# Maximum atomic spin moment and volume per atom across a set of crystals that contain fluorine

Below are maximum atomic spin moment and volume per atom for 17 crystals that contain fluorine. Every value is a calculated result. The calculations used PBE+U and were run in VASP 6.6.1.

```
crystal            max. spin moment of an atom (μB)  volume per atom (Å³)
MnCuOF3 (P2_1)                                 3.93                 12.75
VAgOF4 (P2_1/c)                                0.00                 15.50
Rb2CoCuF6 (C2/m)                               2.83                 15.24
NaAlNiF6 (P321)                                1.86                 11.56
Tl2FeNiF7 (Imma)                               4.41                 15.91
K4ZnCo3F12 (Cmmm)                              2.79                 13.99
CsScCoF6 (Imma)                                2.79                 17.54
LiFe3F7 (C2/c)                                 3.79                 12.52
KMnGaF6 (Imma)                                 4.67                 16.35
NaLiCoF4 (P4_122)                              2.79                 12.58
CsFe2F5 (C2/c)                                 3.78                 17.53
Cs2CrAgF6 (P-3m1)                              2.91                 22.00
Ba6EuCl2F12 (P-6)                              6.74                 19.57
MgV2F12 (I-42d)                                0.00                 15.07
CrFe2F9 (P-3m1)                                4.43                 14.73
Be2CoO3F (R-3c)                                3.00                 12.44
CsCrCoF7 (Cmcm)                                2.78                 15.88
```

LiFe3F7 and CsFe2F5 have nearly the same maximum atomic spin moment, 3.79 μB and 3.78 μB. Their volume per atom differs clearly, with 12.52 Å³ for LiFe3F7 and 17.53 Å³ for CsFe2F5. The volume per atom does not follow the maximum atomic spin moment in any clear way here.